For 17 crystals of space group Immm, the table gives the longitudinal speed of sound, transverse speed of sound and density of states near the Fermi level as calculated with PBEsol. The calculations were run in VASP.

| crystal | longitudinal speed of sound (km/s) | transverse speed of sound (km/s) | DOS within 0.2 eV of the Fermi level (states/eV per atom) |
|---|---|---|---|
| TiNb2C3 | 9.18 | 5.542 | 0.328 |
| ZrTi2C3 | 9.21 | 5.513 | 0.154 |
| HfTi4N5 | 8.53 | 5.030 | 0.395 |
| ZrHf2C3 | 6.75 | 4.122 | 0.146 |
| Zr2AlSi2 | 6.98 | 4.034 | 0.436 |
| Ca3Al2Si2 | 6.66 | 4.021 | 0.288 |
| Zr2Hf3N5 | 6.66 | 3.823 | 0.288 |
| NbMo3 | 6.37 | 3.343 | 0.502 |
| Sr2CuO3 | 5.81 | 3.287 | 0.117 |
| VPd2 | 5.72 | 2.951 | 0.827 |
| NbPd2 | 5.54 | 2.821 | 0.610 |
| VPt2 | 5.15 | 2.781 | 0.681 |
| Pt2W | 5.03 | 2.730 | 0.550 |
| NbPt2 | 5.06 | 2.685 | 0.529 |
| Ba2CuO3 | 4.80 | 2.531 | 0.117 |
| Sr2PbO3 | 4.38 | 2.468 | 0.139 |
| TaPd2 | 4.95 | 2.468 | 0.589 |

For these crystals, the transverse speed of sound does not follow the density of states near the Fermi level in any clear way. In the series VPd2 0.827 states/eV per atom, NbPd2 0.610 states/eV per atom, TaPd2 0.589 states/eV per atom, only one element changes, moving down a group of the periodic table, and the density of states near the Fermi level falls at each step. Among the crystals, 3 contain palladium. Their mean density of states near the Fermi level is 0.675 states/eV per atom, compared with 0.334 states/eV per atom for the remaining ones.